### Comparison of crystals of space group P4/nmm that contain mercury by calculated formation energy, lattice parameter c, density and volume per atom

The table reports formation energy, lattice parameter c, density and volume per atom for 7 crystals of space group P4/nmm that contain mercury. These values were not measured but calculated, with r2SCAN in the unnamed code.

```
crystal   formation energy (eV/atom)  c (Å)  density (g/cm³)  volume per atom (Å³)
NaHgP                         -0.157   7.05            6.285                 22.42
NaGdInHg                      -0.378   7.53            8.133                 25.30
NaSrInHg                      -0.364   8.09            6.058                 29.19
NaScInHg                      -0.314   7.32            7.069                 22.51
NaEuInHg                      -0.406   7.87            7.433                 27.39
CaHgBiF                       -1.626   9.57            8.399                 23.17
KNaInHg                       -0.120   9.83            5.058                 30.98
```

Across the table, a higher density mostly coincides with a lower formation energy. An exception to this tendency is provided by NaHgP and NaSrInHg: NaHgP has the higher density of the two (6.285 g/cm³ against 6.058 g/cm³), yet its formation energy (-0.157 eV/atom) is higher than that of NaSrInHg (-0.364 eV/atom). Values of the density range from 5.058 g/cm³ for KNaInHg to 8.399 g/cm³ for CaHgBiF.

Whether all of these crystals can be made is not shown by calculations of this kind, and several exist only on paper.